### Notes on crystals of three elements: formation energy and mean nearest-neighbour distance

The following 15 crystals of three elements were calculated with PET-MAD-S 1.6+D3(BJ). The program was UPET. The table shows their formation energy and mean nearest-neighbour distance.

| crystal | structure | formation energy (eV/atom) | mean nearest-neighbour distance (Å) |
|---|---|---|---|
| CuAgBr2 | P-4m2 | -0.3849 | 2.64 |
| ZrHf3S8 | P2/m | -1.8998 | 2.54 |
| CsMgBr3 | P6_3/mmc | -2.0951 | 2.89 |
| AuBiF4 | Cmmm | -1.6721 | 2.28 |
| AlB7P8 | Pmm2 | 0.0258 | 1.87 |
| SiSeS | P3m1 | -0.5442 | 2.37 |
| AlGa7N8 | P3m1 | -0.8453 | 1.92 |
| BaPbF4 | P4/nmm | -3.3914 | 2.38 |
| AlGa2P3 | P3m1 | -0.5857 | 2.35 |
| Sn2Se3S | C2/m | -0.4723 | 2.64 |
| GeSnS4 | I-4 | -0.4953 | 2.25 |
| Hf3Si3N8 | P-6 | -1.3904 | 1.82 |
| Zn2PBr | P3m1 | -0.5446 | 2.35 |
| ZrPtSi | half-Heusler | -1.1157 | 2.63 |
| NbS2Cl2 | C2/m | -1.3211 | 2.33 |

The mean nearest-neighbour distance spans a range from 1.82 Å for Hf3Si3N8 to 2.89 Å for CsMgBr3. The table gives no sign of a clear link between the mean nearest-neighbour distance and the formation energy. Compare BaPbF4 and Zn2PBr. Their mean nearest-neighbour distance is nearly the same, 2.38 Å and 2.35 Å. Their formation energy, however, differs clearly: -3.3914 eV/atom and -0.5446 eV/atom.